The maximum zone-centre phonon frequency without LO shift and formation energy shown for these 8 crystals that contain tellurium come from PET-OMat-S calculations run in UPET.

```
crystal            max. phonon at Γ, no LO shift (cm⁻¹)  formation energy (eV/atom)
In2TeC (R3m)                                        471                        0.47
LiAlTe2 (R3m)                                       383                       -0.63
Mg4CdTeS4 (R3m)                                     369                       -1.16
Mg8Te3SeS4 (P3m1)                                   331                       -1.15
MgCu2SnTe4 (I-4)                                    245                       -0.32
Ba2FeTe3 (P-6)                                      219                       -0.78
Na3CaYTe4 (P-43m)                                   217                       -1.03
SbAsTe2Se (Imm2)                                    174                        0.05
```

Of the crystals listed, In2TeC has the highest maximum zone-centre phonon frequency without LO shift, at 471 cm⁻¹, and SbAsTe2Se the lowest, at 174 cm⁻¹. No clear link between the maximum zone-centre phonon frequency without LO shift and the formation energy appears in these data.